Using VASP with PBEsol, we obtained the gap between filled and empty levels and distance to the site's neighbours of 20 sodium-doped crystals, listed below.

\begin{tabular}{lrrrr}
\hline
crystal & crystal structure & defect & gap between filled and empty levels (eV) & mean distance to neighbours (Å) \\
\hline
MgZnSnSe4 & I-4 & Na-doped, cell of 35 atoms & 0.00 & 2.78 \\
Ca2ZnP2 & I4/mmm & Na-doped, cell of 25 atoms & 0.00 & 2.97 \\
SrF2 & fluorite & Na-doped, cell of 24 atoms & 0.00 & 2.52 \\
Mg5ZnO6 & Cmmm & Na-doped, cell of 48 atoms & 0.00 & 2.23 \\
SrB6 & Pm-3m & Na-doped, cell of 56 atoms & 0.00 & 3.06 \\
LiTaS2 & P6\_3/mmc & Na-doped, cell of 32 atoms & 0.68 & 2.63 \\
K3Au3Sb2 & R-3m & Na-doped, cell of 32 atoms & 0.84 & 3.57 \\
Cs2AgBiBr6 & Fm-3m & Na-doped, cell of 40 atoms & 1.10 & 2.81 \\
KLaTi2O6 & Pmm2 & Na-doped, cell of 40 atoms & 1.91 & 2.81 \\
K3SbO4 & P2/c & Na-doped, cell of 32 atoms & 2.00 & 2.57 \\
KNbO3 & R3m & Na-doped, cell of 35 atoms & 2.13 & 2.82 \\
LuAgO2 & R-3m & Na-doped, cell of 28 atoms & 2.26 & 2.15 \\
CsRb3H4 & Pm-3m & Na-doped, cell of 32 atoms & 2.42 & 2.70 \\
LiH & rock salt & Na-doped, cell of 54 atoms & 2.87 & 2.14 \\
KBrO3 & R3m & Na-doped, cell of 35 atoms & 3.48 & 2.87 \\
Li2ZnCdF6 & R3 & Na-doped, cell of 40 atoms & 3.74 & 2.15 \\
LiTaGeO5 & C2/c & Na-doped, cell of 32 atoms & 3.79 & 2.22 \\
KLaHf2O6 & I-42m & Na-doped, cell of 40 atoms & 4.08 & 3.12 \\
Li2O & antifluorite & Na-doped, cell of 24 atoms & 4.79 & 2.13 \\
KB3H3 & Fm-3m & Na-doped, cell of 56 atoms & 4.85 & 3.08 \\
\hline
\end{tabular}

At the two ends of the distance to the site's neighbours range sit Na-doped K3Au3Sb2, with 3.57 Å, and Na-doped Li2O, with 2.13 Å. Here the distance to the site's neighbours and the gap between filled and empty levels appear largely unrelated.